Listed here are 13 crystals that contain niobium with their densities of states near the Fermi level. The values come from calculations with MS2, run in GPAW 26.7.0. Relaxed structures served as input, obtained beforehand with PBE. Mean atomic masses in the table come directly from the formulas, not from the calculations.

\begin{tabular}{lrrr}
\hline
crystal & structure & DOS within 0.2 eV of the Fermi level (states/eV per atom) & mean atomic mass (u) \\
\hline
SrNbO3 & cubic perovskite & 0.247 & 45.70 \\
Ba2TiNbO6 & Fm-3m & 0.220 & 51.14 \\
TaNbS8 & P422 & 0.234 & 53.03 \\
NbN & WC type & 0.084 & 53.46 \\
NbN & rock salt & 0.433 & 53.46 \\
Sr2NbAuO6 & Fm-3m & 0.261 & 56.11 \\
TaNbC2 & R-3m & 0.341 & 74.47 \\
TaNbCN & P3m1 & 0.404 & 74.97 \\
TaNbN2 & P4/mmm & 0.398 & 75.47 \\
TaNbSiC & P4/mmm & 0.503 & 78.49 \\
NbWSiC & P4/mmm & 0.588 & 79.21 \\
Ta2NbC3 & Immm & 0.312 & 81.81 \\
NbW3 & Cu3Au type & 1.472 & 161.11 \\
\hline
\end{tabular}

The mean atomic mass and the density of states near the Fermi level mostly rise together in this table. Ta2NbC3 runs against this tendency: its mean atomic mass of 81.81 u is higher than that of NbN (rock salt) (53.46 u), yet its density of states near the Fermi level, 0.312 states/eV per atom, is lower than the 0.433 states/eV per atom of NbN (rock salt). Between NbN (WC type), at 0.084 states/eV per atom, and NbW3, at 1.472 states/eV per atom, lie all other densities of states near the Fermi level of the table.